**Results for oxygen-doped crystals: maximum gap near the Fermi level and substitution energy**

We calculate the maximum gap near the Fermi level and substitution energy of 10 oxygen-doped crystals with PBEsol, using VASP, and collect the results in the table below.

\begin{tabular}{lrrrr}
\hline
crystal & crystal structure & defect & max. gap near the Fermi level (eV) & substitution energy (eV) \\
\hline
NaF & rock salt & O-doped, cell of 32 atoms & 4.63 & 4.6 \\
BN & zinc blende & O-doped, cell of 54 atoms & 4.17 & 2.1 \\
CsHClF & Ima2 & O-doped, cell of 32 atoms & 3.42 & 2.0 \\
ScAl2GaN4 & Pm & O-doped, +3\% biaxial strain in the (010) plane, cell of 32 atoms & 2.49 & -0.8 \\
Cs2TiCl6 & Fm-3m & O-doped, cell of 36 atoms & 2.11 & 1.1 \\
ScInN2 & Cm & O-doped, cell of 36 atoms & 1.54 & -2.1 \\
YAl3In2N6 & P3m1 & O-doped, cell of 48 atoms & 0.94 & -2.5 \\
InAlN2 & R3m & O-doped, cell of 28 atoms & 0.71 & -2.1 \\
YSc2InN4 & I4/mmm & O-doped, cell of 32 atoms & 0.60 & -2.7 \\
Sc2AlN3 & P-3m1 & O-doped, cell of 24 atoms & 0.40 & -2.7 \\
\hline
\end{tabular}

The substitution energy and the maximum gap near the Fermi level tend to move together: where the substitution energy is higher, the maximum gap near the Fermi level is usually larger too. A case that does not fit is the comparison of O-doped Cs2TiCl6 (substitution energy 1.1 eV, maximum gap near the Fermi level 2.11 eV) with O-doped ScAl2GaN4 (substitution energy -0.8 eV, maximum gap near the Fermi level 2.49 eV), where the higher substitution energy is accompanied by a smaller maximum gap near the Fermi level. For the 7 crystals that contain nitrogen, the mean substitution energy is -1.5 eV, compared with 2.6 eV for the rest.